Computed Poisson's ratio, bulk modulus and transverse speed of sound of crystals of space group P4/mmm

The table lists Poisson's ratio, bulk modulus and transverse speed of sound for 9 crystals of space group P4/mmm. All values were calculated with PBEsol in the unnamed code.

| crystal | Poisson's ratio | bulk modulus (GPa) | transverse speed of sound (km/s) |
|---|---|---|---|
| HfTiPd6 | 0.2933 | 205.9 | 2.87 |
| ThSc | 0.2788 | 57.9 | 1.88 |
| TiMoC2 | 0.2186 | 320.0 | 5.63 |
| HfTiAsC | 0.2380 | 165.1 | 3.48 |
| Zn2In2Se3S | 0.2985 | 73.2 | 2.32 |
| TiNbAl2 | 0.2889 | 137.1 | 3.66 |
| TiAlC2 | 0.2831 | 226.2 | 5.24 |
| CdGeSe2 | 0.2811 | 69.2 | 2.33 |
| NiPd | 0.3260 | 210.2 | 2.76 |

- TiMoC2 has the highest bulk modulus in the table, at 320.0 GPa. ThSc has the lowest, at 57.9 GPa.
- As a tendency, a higher transverse speed of sound goes with a higher bulk modulus.
- One exception involves TiNbAl2 and NiPd. Of the two, TiNbAl2 has the higher transverse speed of sound, 3.66 km/s to 2.76 km/s. Its bulk modulus, at 137.1 GPa, is lower than the 210.2 GPa of NiPd.
- Averaged over the 3 crystals that contain carbon, the bulk modulus is 237.1 GPa. The remaining crystals give 125.6 GPa.